Computed maximum gap near the Fermi level, change in volume per atom and distance to the site's neighbours for point defects in crystals that contain niobium

All values of maximum gap near the Fermi level, change in volume per atom and distance to the site's neighbours in the table refer to 11 point defects in crystals that contain niobium and were computed with VASP at the PBE level.

| crystal | crystal structure | defect | max. gap near the Fermi level (eV) | change in volume (%) | mean distance to neighbours (Å) |
|---|---|---|---|---|---|
| NbPO5 | P4/nmm | V-doped, cell of 28 atoms | 2.54 | 2.59 | 1.7048 |
| YNbSi2O8 | I-4m2 | 25% Ga | 2.41 | 3.60 | 1.8317 |
| NbVO5 | Cm | Ta-doped, cell of 28 atoms | 1.70 | −0.47 | 1.9227 |
| Ta3NbO10 | Pm | 5% N | 1.09 | 0.40 | 1.9498 |
| K2TaNbO6 | P4mm | Ru-doped, cell of 40 atoms | 0.41 | −1.17 | 1.9948 |
| TaNbO5 | P2/m | 5% H | 2.70 | −0.25 | 2.0131 |
| K2NbSbO6 | Fm-3m | Hf-doped, cell of 40 atoms | 1.90 | 1.41 | 2.0719 |
| TaNbB2O8 | I-4m2 | Hf-doped, cell of 48 atoms | 2.94 | 0.85 | 2.1414 |
| Na2TaNbO6 | R3 | Mg-doped, cell of 30 atoms | 2.63 | −1.93 | 2.2208 |
| NaLiTaNbO6 | R3 | Zn-doped, cell of 40 atoms | 2.90 | −1.69 | 2.2552 |
| Ba2LaNbO6 | C2/m | Cl-doped, cell of 30 atoms | 3.19 | 3.65 | 2.5654 |

In general, a larger distance to the site's neighbours goes along with a larger maximum gap near the Fermi level in this set. This trend does not hold for every pair, however. Of Ru-doped K2TaNbO6 and V-doped NbPO5, Ru-doped K2TaNbO6 has the larger distance to the site's neighbours (1.9948 Å against 1.7048 Å), yet its maximum gap near the Fermi level (0.41 eV) is smaller than that of V-doped NbPO5 (2.54 eV). Another case of this kind is Ta3NbO10 with 5% N, whose distance to the site's neighbours of 1.9498 Å exceeds the 1.8317 Å of YNbSi2O8 with 25% Ga, yet whose maximum gap near the Fermi level of 1.09 eV is smaller than the corresponding 2.41 eV.